### Table of ionisation energy, minimum direct gap and electron affinity, films that contain germanium

Scope: 10 films that contain germanium. Quantities: ionisation energy, minimum direct gap and electron affinity. All were calculated with PBE in CP2K 2026.2. The crystal structures were relaxed beforehand with PBEsol.

\begin{tabular}{lrrrrr}
\hline
crystal & crystal structure & film & ionisation energy (eV) & minimum direct gap (eV) & electron affinity (eV) \\
\hline
SiGe5(010) & Imm2 & 6.0 Å, H-capped & 4.773 & 1.524 & 3.440 \\
CaLi2GeO4(100) & I-42m & 5.1 Å & 6.869 & 3.447 & 3.422 \\
GeSnTe2(010) & Cm & 8.6 Å & 4.545 & 0.604 & 4.037 \\
SiGe3(11-20) & P3m1 & 5.9 Å, H-capped & 5.084 & 2.334 & 3.071 \\
Si2GeSn(11-20) & P3m1 & 6.1 Å, H-capped & 4.837 & 2.193 & 2.881 \\
SiGe(010) & Ama2 & 5.5 Å, H-capped & 5.297 & 2.045 & 3.261 \\
Si2Ge2Br(010) & – & 13 Å, H-capped, Br at the surface & 5.248 & 0.517 & 4.913 \\
SiGeSn(100) & Ima2 & 4.1 Å, H-capped & 4.937 & 1.852 & 3.085 \\
Si4GeC(010) & Imm2 & 3.6 Å & 4.611 & 0.309 & 4.303 \\
GeSnN2(010) & Ima2 & 11.5 Å & 4.436 & 1.150 & 3.775 \\
\hline
\end{tabular}

The minimum direct gap of CaLi2GeO4(100) is the largest in the set (3.447 eV). The minimum direct gap of Si4GeC(010) is the smallest (0.309 eV). Crystals with a larger minimum direct gap mostly have a smaller electron affinity. An exception: CaLi2GeO4(100) has a larger minimum direct gap than Si2GeSn(11-20) (3.447 eV, 2.193 eV), but a larger electron affinity (3.422 eV, 2.881 eV).